## Table of change in volume per atom and distance to the site's neighbours for point defects in crystals that contain gallium

These are my PET-MAD-S 1.6 results from UPET for 7 point defects in crystals that contain gallium, listing the change in volume per atom and distance to the site's neighbours of each.

| crystal | crystal structure | defect | change in volume (%) | mean distance to neighbours (Å) |
|---|---|---|---|---|
| AlGa5P3N3 | P3m1 | C-doped, cell of 36 atoms | 0.31 | 2.051 |
| Cr3Ga | Pm-3n | 25% Ge | -0.09 | 2.532 |
| Ga4BiSb3 | P-4m2 | S-doped, cell of 32 atoms | -0.95 | 2.584 |
| Nb2GaC | P6_3/mmc | B-doped, cell of 32 atoms | 0.50 | 2.212 |
| GaIn2Sb2As | Pmn2_1 | P-doped, cell of 24 atoms | -0.88 | 2.557 |
| Al5Ga3N8 | Cm | 12.5% C | 2.04 | 1.974 |
| GaAs | I-4m2 | 6.25% Ge, +1% biaxial strain in the (001) plane | -0.05 | 2.424 |

I see a tendency for a larger distance to the site's neighbours to come with a smaller change in volume per atom, with a few entries that don't follow it. One case that doesn't fit is B-doped Nb2GaC compared with C-doped AlGa5P3N3. The distance to the site's neighbours of B-doped Nb2GaC is 2.212 Å and that of C-doped AlGa5P3N3 is 2.051 Å, but the change in volume per atom of B-doped Nb2GaC (0.50 %) is larger than the 0.31 % of C-doped AlGa5P3N3. Of all the entries, Al5Ga3N8 with 12.5% C comes out with the largest change in volume per atom (2.04 %), while the smallest change in volume per atom belongs to S-doped Ga4BiSb3 (-0.95 %).